**Density, volume per atom, lattice parameter c and band gap of crystals of space group Amm2 that contain phosphorus**

In this table, 6 crystals of space group Amm2 that contain phosphorus appear with their density, volume per atom, lattice parameter c and band gap. None of the numbers were measured. All were calculated with r2SCAN+D3(BJ)-ATM in the unnamed plane-wave code.

| crystal | density (g/cm³) | volume per atom (Å³) | c (Å) | band gap (eV) |
|---|---|---|---|---|
| AlGa2InP4 | 3.9 | 21.423 | 11.1402 | 1.5 |
| Ga3InAsP3 | 4.6 | 21.961 | 11.2229 | 1.4 |
| Al4SbAs2P | 3.6 | 23.574 | 11.4631 | 1.1 |
| GaIn3As3P | 5.3 | 26.022 | 11.8616 | 0.4 |
| Ga4SbAs2P | 5.2 | 23.327 | 11.4183 | 0.2 |
| In4SbAs2P | 5.4 | 29.090 | 12.3013 | 0.0 |

For these crystals, lattice parameter c and volume per atom give one and the same order from top to bottom. Of all entries, In4SbAs2P has the largest lattice parameter c (12.3013 Å) and AlGa2InP4 the smallest (11.1402 Å).

As with any set of calculations of this kind, it remains open whether every crystal can be made. Some are known only on paper.